Using VASP 6.6.1 with PBE, the refractive index and elastic constant C12 were calculated for 14 crystals of space group R32, and the results are collected below.

| crystal | long-wavelength refractive index | C12 (GPa) |
|---|---|---|
| ZnSiO3 | 2.0 | 205 |
| AlGaO3 | 2.0 | 158 |
| AlInO3 | 2.0 | 157 |
| ScGaO3 | 2.2 | 147 |
| YAlO3 | 2.0 | 145 |
| MgSiO3 | 1.8 | 144 |
| ScInO3 | 2.2 | 139 |
| ZrCdO3 | 2.2 | 129 |
| MgGeO3 | 2.0 | 121 |
| Ca2SiCO6 | 1.7 | 57 |
| BaSc2B2O7 | 1.7 | 49 |
| SiO2 | 1.5 | 30 |
| GeO2 | 1.6 | 22 |
| SnO2 | 1.6 | 14 |

In general, the elastic constant C12 is higher where the refractive index is higher, although the trend is not strict. The tendency does not hold for ScInO3 and ZnSiO3. Although ScInO3 has a higher refractive index (2.2, against 2.0 for ZnSiO3), its elastic constant C12 of 139 GPa is lower than the 205 GPa of ZnSiO3. A further exception concerns ZrCdO3 and AlGaO3. ZrCdO3 has the higher refractive index (2.2 against 2.0), yet its elastic constant C12 (129 GPa) is lower than that of AlGaO3 (158 GPa). A mean elastic constant C12 of 153 GPa is found for the 3 entries that contain aluminium, as against 96 GPa for the others. Among the crystals listed, ZnSiO3 has the highest elastic constant C12 (205 GPa) and SnO2 the lowest (14 GPa).